## Density and net spin moment per atom of crystals of three elements from calculation

Here we gather the calculated density and net spin moment per atom of 6 crystals of three elements. Every value was obtained with LDA using the unnamed code.

```
crystal    structure  density (g/cm³)  net moment per atom (μB)
Fe5Co4Pt      P4/mmm           10.661                      2.01
TiAlO3           R3c            4.436                      0.20
FeCu3S4        P-43m            4.491                      0.38
Co7Si2Ge2       P3m1            8.355                      0.10
BaCoO2        P3_121            6.255                      0.75
Ni7CuC2       P4/mmm            8.444                      0.15
```

The two ends of the table in density are Fe5Co4Pt, with 10.661 g/cm³, and TiAlO3, with 4.436 g/cm³, the former having the highest density and the latter the lowest density. The net spin moment per atom does not appear to follow the density in any clear way for these crystals. If we separate out the 3 crystals that contain cobalt, their mean density is 8.424 g/cm³, while the others average 5.790 g/cm³.